## The formation energy, volume per atom and density of crystals of three elements

In this example, the unnamed code and PBE+D3(BJ) were used to calculate the formation energy, volume per atom and density for 14 crystals of three elements, and the results are collected in the table below. Only the mean atomic mass is not calculated here. It is simply derived from the formula of each crystal.

```
crystal,structure,formation energy (eV/atom),volume per atom (Å³),density (g/cm³),mean atomic mass (u)
GaCuO2,I4mm,-0.7978,13.02,5.268,41.3
Ga2PN,P3m1,0.0165,14.68,5.215,46.1
ZnSnO3,R-3,-1.5636,11.63,6.625,46.4
NbMo3S8,Pmm2,-1.0483,17.53,5.030,53.1
Ti3Te2S4,P-3m1,-1.1693,20.11,4.835,58.6
NbSeS,R3m,-1.0194,19.73,5.720,68.0
MoPBr,P6_3mc,-0.3125,18.27,6.268,68.9
WSnS4,P2/m,-0.5342,20.50,5.815,71.8
Cd2AsCl,P3m1,-0.3421,29.19,4.766,83.8
ZrSnSe4,P-3m1,-0.8548,25.01,5.818,87.6
Sb4Te3S3,P2/m,-0.2008,27.54,5.825,96.6
LiInI4,R-3m,-0.8629,32.21,5.408,104.9
MoSnTe4,P2_1/m,-0.0762,26.82,7.481,120.8
HfTeSe,C2/m,-1.0657,26.78,7.958,128.4
```

As a general pattern, the mean atomic mass tends to be higher where the volume per atom is larger. Some crystals may not follow it. Exceptions do occur, such as Cd2AsCl compared with HfTeSe. With 29.19 Å³ against 26.78 Å³, Cd2AsCl has the larger volume per atom, but its mean atomic mass (83.8 u) is lower than that of HfTeSe (128.4 u). A second exception appears when we compare Ti3Te2S4 with MoPBr. Of the two, Ti3Te2S4 has the larger volume per atom (20.11 Å³ against 18.27 Å³), yet its mean atomic mass is lower than that of MoPBr (58.6 u against 68.9 u). Among these crystals, LiInI4 has the largest volume per atom (32.21 Å³). The smallest value, 11.63 Å³, is found for ZnSnO3.